The table below lists the formation energy and mean nearest-neighbour distance of 11 crystals of space group R3m, as I calculated them with rev-vdW-DF2 in VASP. I did not calculate the mean atomic mass. It follows directly from the formula of each crystal.

| crystal | mean atomic mass (u) | formation energy (eV/atom) | mean nearest-neighbour distance (Å) |
|---|---|---|---|
| GeSn3C6 | 50.08 | 0.977 | 1.88 |
| ZrSiC2 | 35.83 | 0.326 | 1.80 |
| TaSi4Ge2C3 | 47.46 | 0.098 | 2.10 |
| GeAs2Te3S | 91.05 | -0.065 | 2.78 |
| GaBAsP | 46.61 | -0.112 | 2.10 |
| GaGe2SbTe5 | 108.30 | -0.118 | 2.89 |
| GaTlTeSe | 120.17 | -0.224 | 2.70 |
| NiIBr | 88.50 | -0.496 | 2.62 |
| GaInSe2 | 85.62 | -0.500 | 2.58 |
| NiICl | 73.68 | -0.530 | 2.54 |
| ZrPbS3 | 78.92 | -1.182 | 2.61 |

In most pairs of crystals, the one with the higher mean atomic mass also has the larger mean nearest-neighbour distance. One deviation concerns GeSn3C6 and GaBAsP: with 50.08 u against 46.61 u, GeSn3C6 has the higher mean atomic mass, yet its mean nearest-neighbour distance, 1.88 Å, is smaller than the 2.10 Å of GaBAsP. The mean nearest-neighbour distance ranges from 1.80 Å for ZrSiC2 to 2.89 Å for GaGe2SbTe5.